The table below gives the formation energy, lattice parameter a and heat capacity at 300 K of 15 crystals of space group R3m that contain antimony. All values come from PET-OMAD-S calculations carried out in UPET. Not every crystal in this set is known to be makeable, since calculations of this kind do not decide the question. Some exist only on paper.

```json
[
  {"crystal": "AlBSbN", "formation energy (eV/atom)": -0.2784, "a (Å)": 3.40, "isobaric heat capacity at 300 K (J/(K·mol of atoms))": 18.2},
  {"crystal": "B2SbAs", "formation energy (eV/atom)": 0.2297, "a (Å)": 3.54, "isobaric heat capacity at 300 K (J/(K·mol of atoms))": 18.3},
  {"crystal": "InBSbN", "formation energy (eV/atom)": 0.0481, "a (Å)": 3.61, "isobaric heat capacity at 300 K (J/(K·mol of atoms))": 19.6},
  {"crystal": "AlBSb2", "formation energy (eV/atom)": 0.3062, "a (Å)": 3.97, "isobaric heat capacity at 300 K (J/(K·mol of atoms))": 21.4},
  {"crystal": "Al2SbP", "formation energy (eV/atom)": -0.2691, "a (Å)": 4.10, "isobaric heat capacity at 300 K (J/(K·mol of atoms))": 22.0},
  {"crystal": "Al4SbAs2P", "formation energy (eV/atom)": -0.3498, "a (Å)": 4.05, "isobaric heat capacity at 300 K (J/(K·mol of atoms))": 22.1},
  {"crystal": "Al2SbAs", "formation energy (eV/atom)": -0.2407, "a (Å)": 4.18, "isobaric heat capacity at 300 K (J/(K·mol of atoms))": 22.6},
  {"crystal": "Al3InSb4", "formation energy (eV/atom)": -0.0965, "a (Å)": 4.41, "isobaric heat capacity at 300 K (J/(K·mol of atoms))": 23.2},
  {"crystal": "Ga4SbAs2P", "formation energy (eV/atom)": -0.2512, "a (Å)": 4.04, "isobaric heat capacity at 300 K (J/(K·mol of atoms))": 23.3},
  {"crystal": "GaAlSb2", "formation energy (eV/atom)": -0.1186, "a (Å)": 4.34, "isobaric heat capacity at 300 K (J/(K·mol of atoms))": 23.4},
  {"crystal": "InAlSb2", "formation energy (eV/atom)": -0.0835, "a (Å)": 4.47, "isobaric heat capacity at 300 K (J/(K·mol of atoms))": 23.5},
  {"crystal": "AlGa3Sb4", "formation energy (eV/atom)": -0.1216, "a (Å)": 4.33, "isobaric heat capacity at 300 K (J/(K·mol of atoms))": 23.7},
  {"crystal": "In2SbP", "formation energy (eV/atom)": -0.0851, "a (Å)": 4.37, "isobaric heat capacity at 300 K (J/(K·mol of atoms))": 23.7},
  {"crystal": "In4SbAs2P", "formation energy (eV/atom)": -0.1417, "a (Å)": 4.33, "isobaric heat capacity at 300 K (J/(K·mol of atoms))": 23.7},
  {"crystal": "In2SbAs", "formation energy (eV/atom)": -0.1150, "a (Å)": 4.46, "isobaric heat capacity at 300 K (J/(K·mol of atoms))": 24.1}
]
```

In2SbAs shows the highest heat capacity at 300 K in the table (24.1 J/(K·mol of atoms)), while AlBSbN shows the lowest (18.2 J/(K·mol of atoms)). As a rule, though not without exception, the crystals with the higher heat capacity at 300 K also show the larger lattice parameter a. Compare AlGa3Sb4 with Al3InSb4. The heat capacity at 300 K of AlGa3Sb4 is higher (23.7 J/(K·mol of atoms) against 23.2 J/(K·mol of atoms)), while its lattice parameter a is smaller (4.33 Å against 4.41 Å).